Listed below are the distance to the site's neighbours, substitution energy and change in volume per atom of 12 point defects in crystals that contain hafnium, each of them calculated at the MACE-MPA-0 level with MACE 0.3.16.

| crystal | crystal structure | defect | mean distance to neighbours (Å) | substitution energy (eV) | change in volume (%) |
|---|---|---|---|---|---|
| Hf2SiSnO8 | I-4m2 | Ta-doped, cell of 24 atoms | 1.999 | 2.17 | -1.55 |
| HfFe2 | cubic Laves | Co-doped, cell of 24 atoms | 2.486 | -0.05 | -0.27 |
| ZrHfN | Pmn2_1 | O-doped, cell of 24 atoms | 2.295 | -1.59 | -0.08 |
| Sr2HfRuO6 | C2/m | La-doped, cell of 40 atoms | 2.820 | -1.49 | 0.04 |
| Zr4HfN5 | I4/m | O-doped, cell of 40 atoms | 2.394 | -1.45 | 0.32 |
| HfCo2 | cubic Laves | Fe-doped, cell of 24 atoms | 2.432 | -0.01 | 0.41 |
| HfN | zinc blende | O-doped, cell of 32 atoms | 2.055 | -2.35 | 0.59 |
| Hf2CN | C2/m | B-doped, cell of 32 atoms | 2.317 | 1.28 | 0.78 |
| ZrHfN2 | Pm | B-doped, cell of 24 atoms | 2.309 | 1.88 | 1.08 |
| Hf2TiCN2 | P3m1 | P-doped, cell of 24 atoms | 2.374 | 1.06 | 3.00 |
| Hf3Nb5N8 | Pmm2 | As-doped, cell of 32 atoms | 2.442 | 5.18 | 4.29 |
| HfNbO4 | P-4m2 | Bi-doped, cell of 24 atoms | 2.433 | 0.97 | 4.56 |

The largest distance to the site's neighbours in the table is found for La-doped Sr2HfRuO6, namely 2.820 Å, and the smallest for Ta-doped Hf2SiSnO8, namely 1.999 Å. No clear relation between the distance to the site's neighbours and the change in volume per atom emerges from these results. Fe-doped HfCo2 and As-doped Hf3Nb5N8 share almost the same distance to the site's neighbours (2.432 Å as against 2.442 Å), and yet the change in volume per atom of Fe-doped HfCo2, 0.41 %, stands clearly apart from the 4.29 % of As-doped Hf3Nb5N8. All defects are treated as neutral, with their energies given for the exchange of atoms with the pure elements.